## Calculated change in volume per atom and distance to the site's neighbours of point defects in crystals that contain antimony

This table holds 9 point defects in crystals that contain antimony. Each row gives the change in volume per atom and distance to the site's neighbours, calculated with PBE in VASP 6.6.1.

| crystal | crystal structure | defect | change in volume (%) | mean distance to neighbours (Å) |
|---|---|---|---|---|
| Ga3SbAs2 | P3m1 | 16.7% Pb | 7.876 | 2.8686 |
| Al2Ga3Sb5 | R3m | Pb-doped, cell of 30 atoms | 2.837 | 2.9635 |
| NbFeSb | half-Heusler | 25% Zr | 2.205 | 2.6550 |
| YbMg2BiSb | P3m1 | 16.7% K | 1.683 | 3.4129 |
| AlGaSbAs | P3m1 | In-doped, cell of 36 atoms | 1.105 | 2.7406 |
| AlGa2SbAs2 | Cm | Bi-doped, cell of 36 atoms | 0.553 | 2.7172 |
| Al2GaInSb4 | Cm | Zn-doped, cell of 32 atoms | -0.463 | 2.6690 |
| GaInSb2 | P-4m2 | Ru-doped, cell of 32 atoms | -0.739 | 2.5692 |
| Ga4BiSb3 | P-4m2 | S-doped, cell of 32 atoms | -0.955 | 2.5707 |

The distance to the site's neighbours of YbMg2BiSb with 16.7% K is 3.4129 Å. This is the largest value here. The smallest value belongs to Ru-doped GaInSb2, at 2.5692 Å. Crystals with a larger distance to the site's neighbours mostly have a larger change in volume per atom as well. An exception is YbMg2BiSb with 16.7% K against Ga3SbAs2 with 16.7% Pb: YbMg2BiSb with 16.7% K has the larger distance to the site's neighbours of the two (3.4129 Å against 2.8686 Å), yet its change in volume per atom of 1.683 % is smaller than that of Ga3SbAs2 with 16.7% Pb (7.876 %).